The table below lists 12 films with (100) faces with their density of states near the Fermi level and mean nearest-neighbour distance, all of them calculated with LDA in the unnamed plane-wave code.

```
crystal	crystal structure	film	DOS within 0.2 eV of the Fermi level (states/eV per atom)	mean nearest-neighbour distance (Å)
NiGe(100)	Pnma	7.9 Å	0.549	2.32
Ir5Ru(100)	C2/m	8.8 Å	0.845	2.64
TiW(100)	Cmmm	6.3 Å	1.682	2.59
Co3Pd2PtO6(100)	C2/m	19.0 Å	0.356	1.86
YIr2Si2(100)	I4/mmm	10.0 Å	0.541	2.48
TaRe(100)	Cmmm	6.3 Å	0.849	2.56
TaNbN2(100)	Imm2	5.8 Å	0.616	2.09
TaW(100)	–	11 Å, Ta at the surface	1.074	2.67
ZrHfC(100)	Pmn2_1	5.0 Å	0.776	2.16
TiAg(100)	P4/nmm	5.7 Å	1.097	2.68
ThPd2Si2(100)	I4/mmm	10.4 Å	0.690	2.52
WMoSi4(100)	Cmmm	9.0 Å	0.455	2.51
```

Of all the crystals here, the mean nearest-neighbour distance is largest for TiAg(100) (2.68 Å) and smallest for Co3Pd2PtO6(100) (1.86 Å). There is a tendency here: where the mean nearest-neighbour distance is larger, the density of states near the Fermi level is usually higher too. Compare WMoSi4(100) with TaNbN2(100). The mean nearest-neighbour distance is larger for WMoSi4(100) (2.51 Å against 2.09 Å), but the density of states near the Fermi level of WMoSi4(100) is lower (0.455 states/eV per atom against 0.616 states/eV per atom). Comparing YIr2Si2(100) with ZrHfC(100) gives another case that breaks the pattern, since YIr2Si2(100) has the larger mean nearest-neighbour distance, 2.48 Å compared with 2.16 Å, and yet its density of states near the Fermi level of 0.541 states/eV per atom is lower than the 0.776 states/eV per atom of ZrHfC(100). TiW(100) and TaRe(100) have nearly the same mean nearest-neighbour distance, 2.59 Å and 2.56 Å, yet their densities of states near the Fermi level are clearly apart, at 1.682 states/eV per atom and 0.849 states/eV per atom.